Below are 10 crystals that contain oxygen with their band gaps. The values were calculated with PBE+U, using Quantum ESPRESSO. Structure relaxation was done earlier, with r2SCAN. The mean atomic mass column comes from the formula, not from the calculations.

| crystal | structure | band gap (eV) | mean atomic mass (u) |
|---|---|---|---|
| CaMnO3 | Pnma | 0.4 | 28.60 |
| BaSc2TiO6 | R32 | 2.2 | 37.11 |
| BaSrCu4O4 | I-4m2 | 2.3 | 54.31 |
| La2ScFeO6 | R-3 | 2.3 | 47.46 |
| ZrTiPb2O6 | P4mm | 2.5 | 64.95 |
| CaTiO3 | Pnma | 2.8 | 27.19 |
| ZrTiPb2O6 | R3m | 2.8 | 64.95 |
| ZrTiPb2O6 | Amm2 | 2.9 | 64.95 |
| Ca10ZnCdO12 | C2/m | 3.2 | 32.11 |
| MgZnSi2O6 | C2/c | 4.3 | 24.18 |

The band gap does not follow the mean atomic mass in any clear way in this set. MgZnSi2O6 has the largest band gap in the table (4.3 eV). The smallest band gap belongs to CaMnO3 (0.4 eV).